## Computed formation energy, elastic constant C33 and bulk modulus of crystals of space group P4/mmm that contain oxygen

Here we look at 11 crystals of space group P4/mmm that contain oxygen. For each one the table gives formation energy, elastic constant C33 and bulk modulus, calculated with MACE-MPA-0 using MACE 0.3.16.

```
crystal	formation energy (eV/atom)	C33 (GPa)	bulk modulus (GPa)
Na6IClO2	-1.461	56	29
Cd2AgH3O	0.035	82	74
BaCaMg2O4	-2.520	134	88
BaTaPO2	-2.100	245	118
Mg5HgO6	-2.303	150	119
GdTiSO2	-2.519	176	132
Ba2TaGaO6	-2.823	182	141
LiYHf2O6	-3.262	345	167
Ca2ZrTiO6	-3.203	323	169
BaNb2SnO6	-2.446	268	175
TiNbO4	-2.698	503	240
```

The formation energy is highest for Cd2AgH3O (0.035 eV/atom) and lowest for LiYHf2O6 (-3.262 eV/atom). Sorting the rows by formation energy reveals a pattern. Crystals whose formation energy is higher tend to have an elastic constant C33 that is lower, though not in every case.

The tendency does not hold everywhere. Take BaTaPO2 and BaCaMg2O4. The formation energy of BaTaPO2 is -2.100 eV/atom and that of BaCaMg2O4 is -2.520 eV/atom, so BaTaPO2 has the higher formation energy. Even so, the elastic constant C33 of BaTaPO2 is higher than that of BaCaMg2O4, 245 GPa compared with 134 GPa. A further exception comes from BaNb2SnO6 and Ba2TaGaO6. Here BaNb2SnO6 has a higher formation energy of -2.446 eV/atom, while Ba2TaGaO6 has -2.823 eV/atom. Even so, the elastic constant C33 of BaNb2SnO6 is higher: 268 GPa against 182 GPa.